### Table of Poisson's ratio, Fermi velocity and maximum zone-centre phonon frequency without LO shift for crystals that contain yttrium

Included here are 6 crystals that contain yttrium, each with its Poisson's ratio, Fermi velocity and maximum zone-centre phonon frequency without LO shift. The calculations were carried out in VASP at the LDA level.

```
crystal,Poisson's ratio,mean Fermi velocity (×10⁵ m/s),"max. phonon at Γ, no LO shift (cm⁻¹)"
YAl3 (Cu3Au type),0.183,8.12,302
YSn3 (Cu3Au type),0.353,7.25,156
YIn3 (Cu3Au type),0.295,7.16,172
YAg (CsCl type),0.322,5.37,128
YRh (CsCl type),0.368,4.89,149
YTl (CsCl type),0.362,3.43,106
```

Across the set, Poisson's ratio ranges from 0.183 for YAl3 to 0.368 for YRh. There is a broad tendency for a higher Fermi velocity to go with a lower Poisson's ratio. One counter-example is YSn3, whose Fermi velocity of 7.25 ×10⁵ m/s is higher than the 7.16 ×10⁵ m/s of YIn3. Even so, its Poisson's ratio is higher, at 0.353 compared with 0.295. Of the crystals in the table, 3 belong to the CsCl type. Their mean Poisson's ratio is 0.351, whereas the others average 0.277.